Data: bulk modulus and Drude plasma energy of 9 crystals of the CsCl type, each value calculated in VASP with PBEsol.

| crystal | bulk modulus (GPa) | Drude plasma energy (eV) |
|---|---|---|
| TiNb | 145.86 | 7.88 |
| ScCd | 76.54 | 4.16 |
| TiMo | 186.89 | 8.68 |
| MnPd | 154.09 | 6.64 |
| BePd | 192.30 | 7.11 |
| CuPd | 185.15 | 5.94 |
| TaNb | 195.63 | 9.22 |
| InSb | 54.41 | 9.84 |
| NbV | 186.46 | 8.47 |

In this table, the Drude plasma energy and the bulk modulus show no clear relation. The highest bulk modulus belongs to TaNb (195.63 GPa), the lowest bulk modulus to InSb (54.41 GPa).